Properties of crystals of space group P4/mbm that contain oxygen: band gap, density and lattice parameter a

Listed here are band gap, density and lattice parameter a for 15 crystals of space group P4/mbm that contain oxygen. The values were obtained from calculations with PBE in VASP.

```
crystal    band gap (eV)  density (g/cm³)  a (Å)
NaNbO3               1.7             4.46   5.54
NaTaO3               2.3             6.82   5.55
Sr2TiRuO6            0.0             5.68   5.55
MgHfO3               2.0             6.72   5.57
SrTiO3               1.8             4.98   5.57
AgNbO3               1.0             6.65   5.58
TaAgO3               1.7             8.95   5.59
Sr2RuSnO6            0.0             6.23   5.61
PbTiO3               1.6             8.05   5.61
Sr2HfRuO6            0.0             6.97   5.66
Sr2ZrRuO6            0.0             5.80   5.68
Sr2ZrTiO6            2.0             5.17   5.69
SrNbO3               0.0             5.69   5.72
SrZrO3               3.3             5.29   5.82
Sr2ZrPbO6            1.1             6.41   5.88
```

The largest lattice parameter a in the table is found for Sr2ZrPbO6 (5.88 Å), the smallest for NaNbO3 (5.54 Å). The band gap and the lattice parameter a do not appear to be related in any clear way here. No monotonic trend in lattice parameter a is found down the group in the series Sr2TiRuO6 5.55 Å, Sr2ZrRuO6 5.68 Å, Sr2HfRuO6 5.66 Å, in which only one element is varied. Band gaps are usually underestimated by PBE relative to measurement.